Band gap and mean nearest-neighbour distance of crystals of space group P-3m1 that contain sulfur

The band gap and mean nearest-neighbour distance below are computed values. We got them with PBE in GPAW, for 10 crystals of space group P-3m1 that contain sulfur.

\begin{tabular}{lrr}
\hline
crystal & band gap (eV) & mean nearest-neighbour distance (Å) \\
\hline
VCuS2 & 0.0 & 2.4709 \\
Zr2SN2 & 0.6 & 2.2747 \\
Sr2ZrTiS6 & 0.0 & 2.5989 \\
Ag3Bi2SbS6 & 0.2 & 2.7979 \\
CrFeS2 & 0.0 & 2.4412 \\
CsAu3S2 & 2.4 & 2.6199 \\
Li3Bi2PS6 & 0.5 & 2.6749 \\
ZrHf2S6 & 0.0 & 2.6938 \\
CsCu3S2 & 1.8 & 2.4292 \\
Cu3Bi2PS6 & 0.0 & 2.5995 \\
\hline
\end{tabular}

Sort by the mean nearest-neighbour distance and look at the band gap. It jumps around. No clear relation. Compare CsAu3S2 and Cu3Bi2PS6. The mean nearest-neighbour distance is almost the same, 2.6199 Å and 2.5995 Å. The band gap isn't: 2.4 eV against 0.0 eV.

A caveat. Not all of these crystals may be makeable. This kind of calculation does not say. Some are known only on paper.